Listed below are 11 crystals that contain bromine with their volume per atom and width of the top valence band, as calculated with PBE in the unnamed code.

\begin{tabular}{lrrr}
\hline
crystal & structure & volume per atom (Å³) & top valence band width (eV) \\
\hline
LiBr & rock salt & 20.9 & 1.1 \\
BeBr2 & fluorite & 22.7 & 2.7 \\
AgBr & rock salt & 24.9 & 2.2 \\
NaBr & rock salt & 27.5 & 0.8 \\
TlBr & CsCl type & 33.3 & 1.7 \\
KBr & rock salt & 37.7 & 0.5 \\
Cs2AgBiBr6 & Fm-3m & 37.8 & 1.1 \\
RbBr & rock salt & 43.2 & 0.3 \\
CsPbBr3 & cubic perovskite & 43.3 & 1.7 \\
SrBr2 & anatase & 44.1 & 0.3 \\
CsBr & zinc blende & 68.7 & 0.2 \\
\hline
\end{tabular}

The table showed a tendency for crystals of larger width of the top valence band to have a smaller volume per atom. The tendency did not hold for CsPbBr3 and NaBr. With a larger width of the top valence band (1.7 eV against 0.8 eV), CsPbBr3 nevertheless had the larger volume per atom of the two (43.3 Å³ against 27.5 Å³).

No crystal in the table exceeded BeBr2 in width of the top valence band, which came to 2.7 eV, and none fell below CsBr, at 0.2 eV. Down the group, the width of the top valence band fell at every step: LiBr 1.1 eV, NaBr 0.8 eV, KBr 0.5 eV, RbBr 0.3 eV. Slightly too low densities were expected, since PBE usually gives volumes slightly larger than measured ones.